## Overview of density and volume per atom in crystals of three elements

For 11 crystals of three elements, we calculated the density and volume per atom with SevenNet-l3i5 in SevenNet, and the results are collected below. The mean atomic mass is not a calculated result. It follows directly from the chemical formula.

```
crystal,density (g/cm³),mean atomic mass (u),volume per atom (Å³)
ZrSi3N4 (R-3m),5.289,28.9,9.09
TiRuO3 (R3c),6.269,39.4,10.43
TiRu3O8 (P2/m),6.170,39.9,10.74
ScInN2 (P-6m2),5.440,46.9,14.33
TaV3B4 (Pm),8.050,47.1,9.72
NbCu3S4 (P-43m),4.048,51.5,21.11
AlAuO3 (C2/c),7.604,54.4,11.88
FeCoNi (P2/m),8.465,57.8,11.34
MnCoNi6 (P4/mmm),8.741,58.3,11.07
ZrHfSi2 (Pmc2_1),7.726,81.5,17.51
LaCuSe2 (R-3m),4.413,90.1,33.90
```

A larger volume per atom tends to go with a higher mean atomic mass, although not in every case. One exception is ScInN2 against MnCoNi6: ScInN2 has the larger volume per atom (14.33 Å³ against 11.07 Å³), yet its mean atomic mass is lower, at 46.9 u compared with 58.3 u. In this set, ZrSi3N4 has the smallest volume per atom, at 9.09 Å³, and LaCuSe2 the largest volume per atom, at 33.90 Å³.